### Crystals that contain oxygen compared by minimum direct gaps

The values of minimum direct gaps in this table are calculated, not measured. They come from HSEsol runs in VASP for 12 crystals that contain oxygen. Before these calculations, each structure had been relaxed with r2SCAN. The mean atomic mass needs no calculation. The formula fixes it.

```
crystal,structure,minimum direct gap (eV),mean atomic mass (u)
Ca2TaAlO6,Fm-3m,5.07,38
CdSnO3,C2/m,2.17,56
Lu2AlGaO6,Cm,5.01,54
ZrHf2TiO8,P-42m,5.10,52
ScNbO4,Cmmm,3.60,34
ZrTi2Pb3O9,P4/mmm,2.92,64
SiO2,Fd-3m,7.25,20
TaAlO4,Cmmm,3.31,45
W3MoO12,Pmmm,1.23,52
Mg4TiSiO8,P3m1,6.22,22
NbAlSi2O8,I-4m2,5.18,25
CsNbO3,cubic perovskite,2.24,55
```

In this table, the minimum direct gap tends to be smaller where the mean atomic mass is higher. ZrHf2TiO8 has a higher mean atomic mass than ScNbO4, at 52 u against 34 u. Yet its minimum direct gap is larger, at 5.10 eV against 3.60 eV. The 3 crystals that contain silicon have a mean minimum direct gap of 6.22 eV. The others have a mean of 3.41 eV.